For 10 crystals of space group P3m1, the densities of states near the Fermi level were obtained from rev-vdW-DF2 calculations carried out with Quantum ESPRESSO, and the results are collected in the following table. The mean atomic mass is obtained from the formula, not from the computational results.

| crystal | DOS within 0.2 eV of the Fermi level (states/eV per atom) | mean atomic mass (u) |
|---|---|---|
| GeC | 0.2 | 42.32 |
| Nb2Si3Sn2C3 | 0.7 | 54.35 |
| HfMoTeS3 | 0.3 | 83.04 |
| Hf2TiSe5S | 0.1 | 92.42 |
| SnTeS | 0.3 | 92.79 |
| HfGeSnC | 0.6 | 95.46 |
| HfWTeS3 | 0.6 | 97.69 |
| WSnSe4 | 0.3 | 103.07 |
| ZrWTe2Se2 | 0.4 | 114.70 |
| Pt3Te2Se2S2 | 0.3 | 118.06 |

Within this set, the density of states near the Fermi level does not follow the mean atomic mass in any recognizable way. A mean density of states near the Fermi level of 0.3 states/eV per atom is found for the 4 entries that contain selenium, against 0.4 states/eV per atom for the rest of the table. The extremes of the density of states near the Fermi level in this set are Nb2Si3Sn2C3, at 0.7 states/eV per atom, and Hf2TiSe5S, at 0.1 states/eV per atom, the former being the highest and the latter the lowest.